Table of maximum gap near the Fermi level and defect formation energy for helium interstitials

This table holds calculated maximum gap near the Fermi level and defect formation energy for 9 helium interstitials. The method is PBEsol, and the program is GPAW 26.7.0.

```
crystal  crystal structure                                                                      defect  max. gap near the Fermi level (eV)  defect formation energy (eV)
ZrO2                  Pnma                                           He interstitial, cell of 25 atoms                                4.25                         0.016
Si3GeO8               Cmmm                                           He interstitial, cell of 25 atoms                                3.72                         2.894
CaH2                  Pnma                                           He interstitial, cell of 25 atoms                                2.74                         1.409
MgZnS2               P-4m2  He interstitial, +1.5% biaxial strain in the (001) plane, cell of 33 atoms                                2.48                         0.630
MgTe                  Imm2  He interstitial, +0.5% biaxial strain in the (110) plane, cell of 33 atoms                                2.33                         0.302
Al2Se3                  Cc                                           He interstitial, cell of 31 atoms                                1.84                         0.583
MgZnO2                P3m1                                           He interstitial, cell of 37 atoms                                1.83                         1.040
ZrMnO3                 R3c                                           He interstitial, cell of 41 atoms                                1.54                         1.056
Si15Ge                Amm2                                           He interstitial, cell of 33 atoms                                0.48                         0.986
```

The maximum gap near the Fermi level ranges from 0.48 eV for the He interstitial in Si15Ge up to 4.25 eV for the He interstitial in ZrO2. The maximum gap near the Fermi level and the defect formation energy vary here without any clear connection.

The defects are neutral, and their energies are for atoms exchanged with the pure elements.